We calculated the shear modulus and mean nearest-neighbour distance of 7 crystals of 5 elements with r2SCAN, using GPAW, and collect the results in the table below.

```
crystal	structure	shear modulus (GPa)	mean nearest-neighbour distance (Å)
ZnBeGeSnP4	I-4	54.4	2.287
AlGa2InAsP3	Pm	45.8	2.403
NaSrLiGeS4	I-4	19.0	2.429
Cd2GeSnAsP3	P1	33.4	2.433
ZnCdHg2SeS3	Pmm2	18.0	2.466
Na2CdSnSe3S	Cm	6.8	2.560
ZnCd3Te2SeS	Pm	16.8	2.599
```

For the majority of entries, a crystal whose mean nearest-neighbour distance is larger than that of another has a lower shear modulus. For Cd2GeSnAsP3 and NaSrLiGeS4 the trend is reversed: Cd2GeSnAsP3 has the larger mean nearest-neighbour distance of the two (2.433 Å against 2.429 Å), while its shear modulus is higher (33.4 GPa against 19.0 GPa). A mean shear modulus of 15.2 GPa is found for the 4 crystals that contain sulfur, and one of 44.5 GPa for all others.

Not every crystal treated here is necessarily one that can be made, since calculations of this kind do not show this, and some exist only on paper.